The table lists the maximum atomic spin moment and maximum gap near the Fermi level of 7 point defects in crystals that contain aluminium, calculated with HSE06 in VASP 6.6.1. Before these calculations, the structures were relaxed with PBEsol.

| crystal | crystal structure | defect | max. spin moment of an atom (μB) | max. gap near the Fermi level (eV) |
|---|---|---|---|---|
| InAlN2 | P3m1 | Si-doped, cell of 36 atoms | 0.20 | 0.34 |
| Al8Sb3AsP4 | R3m | Al-on-P antisite (site 2 of 2), cell of 32 atoms | 0.00 | 0.72 |
| AlAs | wurtzite | O-doped, cell of 48 atoms | 0.04 | 0.89 |
| AlP | zinc blende | Al vacancy, cell of 31 atoms | 0.28 | 1.08 |
| AlAgS2 | P3m1 | 5.56% P | 0.21 | 1.90 |
| GaAl3N4 | P-43m | 25% C | 0.33 | 2.13 |
| AlN | wurtzite | 5.56% Zn | 0.35 | 4.40 |

With 4.40 eV, AlN with 5.56% Zn has the largest maximum gap near the Fermi level of all, while the maximum gap near the Fermi level of Si-doped InAlN2, 0.34 eV, is the smallest in the table. A larger maximum atomic spin moment is, for the most part, accompanied by a larger maximum gap near the Fermi level. Si-doped InAlN2 and the Al-on-P antisite in Al8Sb3AsP4 depart from this pattern. The maximum atomic spin moment is larger for Si-doped InAlN2 (0.20 μB) than for the Al-on-P antisite in Al8Sb3AsP4 (0.00 μB), yet the maximum gap near the Fermi level of Si-doped InAlN2, at 0.34 eV, is smaller than the 0.72 eV found for the Al-on-P antisite in Al8Sb3AsP4.